# Sheets that contain selenium, calculated effective electron mass and minimum direct gap

The 7 sheets that contain selenium in the table come with their effective electron mass and minimum direct gap. These are PBE results from GPAW 26.7.0. Before these calculations, all structures had been relaxed with PBE+D3(BJ).

| crystal | form | electron mass (mₑ) | minimum direct gap (eV) |
|---|---|---|---|
| Ga2SeS | single layer | 0.20 | 2.38 |
| InSe | single layer | 0.19 | 1.75 |
| Ga2InSe2S | 2 layers | 0.17 | 1.48 |
| GeSn2Se6 | single layer | 0.31 | 0.84 |
| Ga2TeSe | 3 layers | 0.14 | 0.66 |
| Bi2Te2Se | 2 layers | 0.08 | 0.55 |
| Sb4Te3Se3 | 2 layers | 0.11 | 0.45 |

A larger minimum direct gap mostly goes with a larger effective electron mass here. InSe and GeSn2Se6 go against this tendency. InSe has the larger minimum direct gap (1.75 eV against 0.84 eV), but its effective electron mass is smaller (0.19 mₑ against 0.31 mₑ). 3 crystals in the table contain tellurium. Their mean minimum direct gap is 0.55 eV, compared with 1.61 eV for the remaining ones.